# A look at volume per atom, density and band gap in crystals that contain barium

Collected below are 8 crystals that contain barium and their volume per atom, density and band gap, each value the result of a PBE calculation in the unnamed code.

| crystal | structure | volume per atom (Å³) | density (g/cm³) | band gap (eV) |
|---|---|---|---|---|
| BaTiO3 | P1 | 13.4 | 5.8 | 2.35 |
| BaZnPF | P4/nmm | 20.7 | 5.1 | 0.44 |
| BaCd3Se4 | Amm2 | 31.4 | 5.2 | 0.68 |
| BaS | I4mm | 33.2 | 4.2 | 2.24 |
| Ba2Re | P6_3/mmc | 35.5 | 7.2 | 0.00 |
| BaCaSe3 | P6_3/mmc | 36.2 | 3.8 | 0.00 |
| BaBr | WC type | 38.2 | 4.7 | 0.00 |
| Cs2BaP2 | P-3m1 | 43.2 | 3.6 | 0.00 |

As a rule, the volume per atom falls as the band gap rises in this table. Not every pair fits. With a band gap of 2.24 eV, BaS is ahead of BaZnPF at 0.44 eV, but its volume per atom of 33.2 Å³ is larger than the 20.7 Å³ of BaZnPF.